For each of 10 crystals with the wurtzite structure, the table shows the volume per atom and lattice parameter c. These figures were computed with SevenNet-0, using SevenNet 0.13.0.

```json
[
  {"crystal": "CdTe", "volume per atom (Å³)": 36.4, "c (Å)": 7.66},
  {"crystal": "InP", "volume per atom (Å³)": 26.4, "c (Å)": 6.86},
  {"crystal": "ZnSe", "volume per atom (Å³)": 23.7, "c (Å)": 6.66},
  {"crystal": "GaP", "volume per atom (Å³)": 20.9, "c (Å)": 6.37},
  {"crystal": "AlP", "volume per atom (Å³)": 20.8, "c (Å)": 6.36},
  {"crystal": "ZnS", "volume per atom (Å³)": 20.3, "c (Å)": 6.31},
  {"crystal": "CuO", "volume per atom (Å³)": 11.6, "c (Å)": 5.33},
  {"crystal": "BP", "volume per atom (Å³)": 11.8, "c (Å)": 5.32},
  {"crystal": "AlN", "volume per atom (Å³)": 10.6, "c (Å)": 5.01},
  {"crystal": "BN", "volume per atom (Å³)": 6.0, "c (Å)": 4.22}
]
```

The volume per atom is largest for CdTe, at 36.4 Å³, and smallest for BN, at 6.0 Å³. The lattice parameter c mostly follows the volume per atom. A larger volume per atom usually comes with a larger lattice parameter c. Not every crystal fits. BP has the larger volume per atom (11.8 Å³, against 11.6 Å³ for CuO) but the smaller lattice parameter c (5.32 Å, against 5.33 Å). The volume per atom grows steadily along BP 11.8 Å³, AlP 20.8 Å³, GaP 20.9 Å³, InP 26.4 Å³, where one element moves down its group.